Calculated with SevenNet-l3i5+D3(BJ) in SevenNet, the mean nearest-neighbour distance and density of 11 crystals that contain lithium are collected in the table below. Unlike the other columns, the mean atomic mass is taken from the formula rather than calculated.

```
crystal        structure  mean atomic mass (u)  mean nearest-neighbour distance (Å)  density (g/cm³)
NaLi5CdBr8          Immm                 53.96                                 2.73             3.99
Li6CdBr8           Fm-3m                 52.89                                 2.73             4.06
LiBiO3              R-3c                 52.78                                 1.95             7.18
Li2HfN2            P-3m1                 44.08                                 2.08             7.58
Li2TaNbO6             R3                 38.37                                 1.94             5.96
Li3Sb              Fm-3m                 35.65                                 2.76             3.65
LiNbO3              C2/m                 29.57                                 2.01             4.10
Li2SiF6             P321                 17.33                                 1.77             2.90
LiNO3               R-3c                 13.79                                 1.44             2.37
NaLi7O4               Cm                 11.30                                 1.94             2.17
Li2O        antifluorite                  9.96                                 1.97             2.11
```

Of all entries, Li2HfN2 has the highest density at 7.58 g/cm³, while Li2O has the lowest at 2.11 g/cm³. Where mean atomic mass is higher, density is usually higher too. One exception: NaLi5CdBr8 has the higher mean atomic mass (53.96 u against 44.08 u for Li2HfN2), yet its density (3.99 g/cm³) is lower than that of Li2HfN2 (7.58 g/cm³). The lower density of NaLi5CdBr8 despite its heavier atoms comes from the space they occupy, 22.5 Å³ per atom against 9.6 Å³ for Li2HfN2. With a mean atomic mass of 52.89 u for Li6CdBr8 and 52.78 u for LiBiO3, the two are close in mean atomic mass. Their densities, 4.06 g/cm³ and 7.18 g/cm³, are not.